Using SIESTA 5.4.2 with PW91, the volume per atom, band gap and formation energy were calculated for 7 crystals that contain oxygen. The table below shows what came out. Unlike the other columns, the mean atomic mass needs no calculation of this kind. We can work it out from the formula alone.

```
crystal  structure  mean atomic mass (u)  volume per atom (Å³)  band gap (eV)  formation energy (eV/atom)
HfNbO4        Pmmn                    56                  11.0            0.0                      −2.976
Ti3GeO8       Pmmm                    29                  10.5            1.2                      −2.756
LiNbO3         R3c                    30                  10.9            3.3                      −2.680
HfSnO4       P-4m2                    60                  11.8            1.5                      −2.480
VWO5          I4mm                    45                  16.7            0.0                      −2.232
MgZnO2        R-3m                    30                   9.9            2.4                      −2.163
CO2         P3_221                    15                   7.4            6.0                      −0.761
```

In this table, a larger volume per atom mostly comes with a smaller band gap. We should read this as a tendency, since not every pair of crystals follows it. One exception is given by LiNbO3 and Ti3GeO8, with values of volume per atom of 10.9 Å³ and 10.5 Å³ and values of band gap of 3.3 eV and 1.2 eV. Here the crystal with the larger volume per atom, LiNbO3, has the larger band gap. It is instructive to compare HfNbO4 with LiNbO3. Their volume per atom is almost the same (11.0 Å³ and 10.9 Å³), yet the band gap is 0.0 eV for HfNbO4 and 3.3 eV for LiNbO3.